# Crystals of three elements: band gaps

Values of band gaps for 10 crystals of three elements are given below. They were calculated with GPAW 26.7.0 at the r2SCAN level. The geometries used here come from a prior PBE relaxation. The mean atomic mass is not a calculated result. It follows from the formula.

| crystal | mean atomic mass (u) | band gap (eV) |
|---|---|---|
| Ga2SbAs (P3m1) | 84.0 | 0.0 |
| GaAlSb2 (R3m) | 85.1 | 0.5 |
| K8Te3Se (Pm-3m) | 64.5 | 2.4 |
| SnSiO4 (C222_1) | 35.1 | 3.6 |
| ZrTiN2 (P4/mmm) | 41.8 | 0.0 |
| NiPtGe (P3m1) | 108.8 | 0.0 |
| KTlI2 (P4/mmm) | 124.3 | 3.0 |
| TaSi5C6 (P31m) | 32.8 | 0.0 |
| Co2SiGe (P2_1) | 54.6 | 0.0 |
| MgZnF4 (Cmmm) | 27.6 | 5.6 |

For these crystals, the band gap and the mean atomic mass appear unrelated.